Calculated volume per atom and density for crystals that contain silver

In this example, VASP and HSE06 were used to calculate the volume per atom and density for 13 crystals that contain silver, and the results are collected in the table below. The column with the mean atomic mass is worked out from the formula and is not an output of the calculations.

```
crystal      structure  volume per atom (Å³)  density (g/cm³)  mean atomic mass (u)
Ag4WMoO8         F-43m                14.884             6.69                  59.9
Sr2AgAuO4         C2/m                15.730             7.18                  68.0
ZnAgSbO4           I-4                16.972             5.02                  51.3
MgCuAgSiS4         I-4                20.245             3.61                  44.0
Zn2AlAgS4        I-42m                20.608             3.97                  49.2
AlGaAg2S4          I-4                21.515             4.25                  55.1
Cu3AgSb4S8          Pm                21.662             4.99                  65.1
ZnAlCdAgS4         I-4                21.939             4.17                  55.1
GaAgSe2          P-4m2                24.998             5.57                  83.9
ZnCuAgSnSe4         C2                25.004             5.57                  83.9
AlCd2AgSe4       I-42m                26.845             5.22                  84.4
Ag2Te             Cmcm                28.344             6.70                 114.4
InCdAgSe3           Cm                28.562             5.54                  95.3
```

- A quick scan shows that the volume per atom ranges from 14.884 Å³ for Ag4WMoO8 up to 28.562 Å³ for InCdAgSe3.
- Next, compare volume per atom and mean atomic mass. In this table, a larger volume per atom usually goes along with a higher mean atomic mass.
- Not every pair follows it. Compare Zn2AlAgS4 and Ag4WMoO8: the volume per atom of Zn2AlAgS4 is 20.608 Å³, that of Ag4WMoO8 is 14.884 Å³, but for the mean atomic mass we find 49.2 u for Zn2AlAgS4 and 59.9 u for Ag4WMoO8, so the mean atomic mass of Zn2AlAgS4 is lower.
- For a further exception, take AlGaAg2S4 and Sr2AgAuO4. You would expect AlGaAg2S4, with the larger volume per atom of 21.515 Å³ against 15.730 Å³, to follow the trend. Its mean atomic mass, however, is lower: 55.1 u for AlGaAg2S4 compared with 68.0 u for Sr2AgAuO4.
- On average, the volume per atom is 15.862 Å³ for the 3 crystals that contain oxygen and 23.972 Å³ for the remaining ones.